Table of band gaps for crystals of space group Pm-3m

For 11 crystals of space group Pm-3m, the table gives the band gaps. The values come from calculations with rSCAN, carried out in GPAW. The calculations start from structures relaxed with another method, PBEsol. The mean atomic mass is not a result of the calculations. It follows directly from the formula.

```
crystal   mean atomic mass (u)  band gap (eV)
Li8SO3                   11.30           3.96
Li8S3O                   13.97           3.54
Na4HCl3                  24.91           4.79
Mg3ZnO4                  25.29           3.02
Mg3ZnS4                  33.32           0.60
Mg3ZnSe4                 56.77           0.00
InNi3N                   60.98           0.00
Ba3SrO4                  70.45           2.37
Sr4Te3Se                101.53           2.14
Ba3BiN                  127.00           0.00
Bi                      208.98           0.00
```

On the whole, the crystals with the higher mean atomic mass are those with the smaller band gap. Compare Sr4Te3Se with Mg3ZnSe4. The mean atomic mass is 101.53 u for Sr4Te3Se and 56.77 u for Mg3ZnSe4. The band gap, however, is 2.14 eV for Sr4Te3Se and 0.00 eV for Mg3ZnSe4, so it is larger for Sr4Te3Se. A further exception appears when Ba3SrO4 is compared with Mg3ZnS4. Here Ba3SrO4 shows the higher mean atomic mass (70.45 u against 33.32 u). Yet its band gap of 2.37 eV is larger than the 0.60 eV found for Mg3ZnS4. For the 4 crystals that contain oxygen, the mean band gap is 3.22 eV. It is 1.08 eV for all other crystals.